For this exercise we take 10 sulfur vacancies and tabulate their defect formation energy, outward shift of the neighbours, maximum shift of a host atom and gap between filled and empty levels. Every value was calculated with PBEsol, using the unnamed code.

```
crystal,crystal structure,defect,defect formation energy (eV),mean outward shift of neighbours (Å),max. shift of a host atom (Å),gap between filled and empty levels (eV)
Pb4Se3S,Pmmm,"S vacancy, cell of 31 atoms",2.16,0.0,0.044,0.0
ZrHfSO3,Pmm2,"S vacancy, cell of 23 atoms",4.12,-0.3,0.272,0.7
ZrHf2SeS5,–,"S vacancy (site 1 of 3), sheet, cell of 35 atoms",3.18,0.4,0.399,0.0
MgZnCd2S4,P3m1,"S vacancy (next to 3 Cd and 1 Zn), cell of 31 atoms",2.65,-0.2,0.482,1.5
Cd4PbS5,C2/m,"S vacancy (next to 6 Cd), cell of 29 atoms",2.86,-0.3,0.498,0.5
Zn3Cd4SeS6,R3m,"S vacancy (site 6 of 6), cell of 41 atoms",2.58,-0.4,0.504,0.8
Zn3Hg2S5,R3m,"S vacancy (site 2 of 5), cell of 29 atoms",3.71,-0.2,0.589,0.6
ZnCdSeS,Pmm2,"S vacancy, +0.75% biaxial strain in the (100) plane, cell of 31 atoms",2.96,-0.1,0.682,1.5
Mg3Cd3Te2S4,Pm,"S vacancy (next to 3 Cd and 1 Mg), cell of 23 atoms",2.84,-0.2,0.739,0.7
Hg4TeS3,P-43m,"S vacancy, cell of 31 atoms",0.99,0.1,0.792,0.5
```

No clear tendency links the maximum shifts of a host atom to the defect formation energies of these crystals. No crystal in the table exceeds the defect formation energy of the S vacancy in ZrHfSO3, which is 4.12 eV, and none falls below that of the S vacancy in Hg4TeS3, which is 0.99 eV. Defect energies here refer to neutral defects, with atoms exchanged with the pure elements.